For 8 crystals that contain silver, we collect here the formation energy, mean nearest-neighbour distance and density as calculated with PBEsol using the unnamed code. The mean atomic mass is included for reference. It follows from the formula and is not an outcome of the calculations.

```json
[
  {"crystal": "Ag3Sn (Pmmn)", "formation energy (eV/atom)": -0.051, "mean nearest-neighbour distance (Å)": 2.92, "density (g/cm³)": 10.110, "mean atomic mass (u)": 110.6},
  {"crystal": "CuAg6Pd5Sn4 (Fmm2)", "formation energy (eV/atom)": -0.235, "mean nearest-neighbour distance (Å)": 2.79, "density (g/cm³)": 10.721, "mean atomic mass (u)": 107.4},
  {"crystal": "Cu3Ag6Pd3Sn4 (Cm)", "formation energy (eV/atom)": -0.134, "mean nearest-neighbour distance (Å)": 2.77, "density (g/cm³)": 10.301, "mean atomic mass (u)": 102.0},
  {"crystal": "Cu3Ag3Sn2 (P2_1/m)", "formation energy (eV/atom)": 0.006, "mean nearest-neighbour distance (Å)": 2.66, "density (g/cm³)": 9.667, "mean atomic mass (u)": 94.0},
  {"crystal": "Cu3Ag3Sn2 (Pmm2)", "formation energy (eV/atom)": 0.036, "mean nearest-neighbour distance (Å)": 2.75, "density (g/cm³)": 9.670, "mean atomic mass (u)": 94.0},
  {"crystal": "Ag2BiSbO4 (C2)", "formation energy (eV/atom)": -0.779, "mean nearest-neighbour distance (Å)": 2.05, "density (g/cm³)": 7.209, "mean atomic mass (u)": 76.3},
  {"crystal": "In2Ag2S3O (Pm)", "formation energy (eV/atom)": -0.534, "mean nearest-neighbour distance (Å)": 2.30, "density (g/cm³)": 5.794, "mean atomic mass (u)": 69.7},
  {"crystal": "AgP2 (P2_1/c)", "formation energy (eV/atom)": -0.044, "mean nearest-neighbour distance (Å)": 2.28, "density (g/cm³)": 5.147, "mean atomic mass (u)": 56.6}
]
```

For these crystals, the mean nearest-neighbour distance and the formation energy appear to vary independently of each other.